This table covers 12 point defects in crystals that contain molybdenum. For each, it gives the distance to the site's neighbours and change in volume per atom, calculated with LDA in CP2K.

| crystal | crystal structure | defect | mean distance to neighbours (Å) | change in volume (%) |
|---|---|---|---|---|
| ZrMo3Te8 | Pm | Bi-doped, cell of 24 atoms | 2.902 | 0.478 |
| Mo4Te3Se3S2 | P3m1 | Bi-doped, cell of 36 atoms | 2.874 | −0.135 |
| VMo3Te6S2 | Pmm2 | 16.7% Bi | 2.860 | 0.604 |
| MoS2 | P6_3/mmc | 6.25% I | 2.786 | 3.804 |
| MoSeS | P-3m1 | 8.33% Bi | 2.782 | 2.687 |
| Mo4Te7Se | P3m1 | 4.76% Sb | 2.703 | −1.180 |
| Mo4Se3S5 | P3m1 | 20% As | 2.575 | −0.473 |
| MoTeSe | Pmn2_1 | 25% As | 2.520 | −4.654 |
| Mo3SeS5 | Cm | 6.67% Cl | 2.472 | −0.239 |
| Mo2Te3S | Cm | 16.7% P | 2.399 | −6.053 |
| Mo4Te5Se3 | Pm | 20% P | 2.393 | −6.304 |
| MoTeS | P6_3mc | 25% N | 2.029 | −3.849 |

Crystals with a larger distance to the site's neighbours tend to have a larger change in volume per atom. Compare Bi-doped ZrMo3Te8 with MoS2 with 6.25% I. The distance to the site's neighbours of Bi-doped ZrMo3Te8 is larger, at 2.902 Å against 2.786 Å. But its change in volume per atom is smaller, at 0.478 % against 3.804 %. Bi-doped Mo4Te3Se3S2 and MoSeS with 8.33% Bi form another counterexample. The distance to the site's neighbours of Bi-doped Mo4Te3Se3S2 is larger (2.874 Å against 2.782 Å), while its change in volume per atom is smaller (−0.135 % against 2.687 %). The 8 crystals that contain tellurium have a mean change in volume per atom of −2.637 %. The others have a mean of 1.445 %. The change in volume per atom is largest for MoS2 with 6.25% I, at 3.804 %, and smallest for Mo4Te5Se3 with 20% P, at −6.304 %.